# Crystals with the antifluorite structure compared by volume per atom and density

Listed below are 17 crystals with the antifluorite structure together with their volume per atom and density, as calculated in VASP 6.6.1 at the PBEsol level. The column of mean atomic masses needs no calculation, since it comes straight from the formula.

\begin{tabular}{lrrr}
\hline
crystal & mean atomic mass (u) & volume per atom (Å³) & density (g/cm³) \\
\hline
Mg2Si & 25.56 & 21.1 & 2.01 \\
Mg2B & 19.81 & 15.9 & 2.07 \\
Li2O & 9.96 & 8.0 & 2.07 \\
Na2I & 57.63 & 39.8 & 2.40 \\
Be2C & 10.01 & 6.6 & 2.51 \\
Mg2C & 20.21 & 13.3 & 2.53 \\
Mg2Ge & 40.41 & 21.4 & 3.13 \\
Sc2C & 33.97 & 14.5 & 3.88 \\
K2Ir & 90.14 & 36.5 & 4.10 \\
Al2Cu & 39.17 & 15.7 & 4.15 \\
Sr2C & 62.42 & 24.3 & 4.26 \\
Ba2C & 95.56 & 28.2 & 5.63 \\
Ge2Sn & 87.99 & 24.8 & 5.89 \\
In2O & 81.88 & 20.4 & 6.65 \\
Sr2Ir & 122.49 & 30.3 & 6.71 \\
Sc2Au & 95.63 & 23.1 & 6.87 \\
Zn2C & 47.59 & 11.3 & 7.00 \\
\hline
\end{tabular}

The volume per atom ranges from 6.6 Å³ for Be2C up to 39.8 Å³ for Na2I. The mean atomic mass and the volume per atom tend to rise together: a higher mean atomic mass mostly goes with a larger volume per atom. One case running against this is Sc2Au, whose mean atomic mass (95.63 u) exceeds that of Na2I (57.63 u) while its volume per atom (23.1 Å³) is smaller than that of Na2I (39.8 Å³). The series Mg2C 13.3 Å³, Mg2Si 21.1 Å³, Mg2Ge 21.4 Å³ replaces one element by the next one down its group, and the volume per atom grows each time.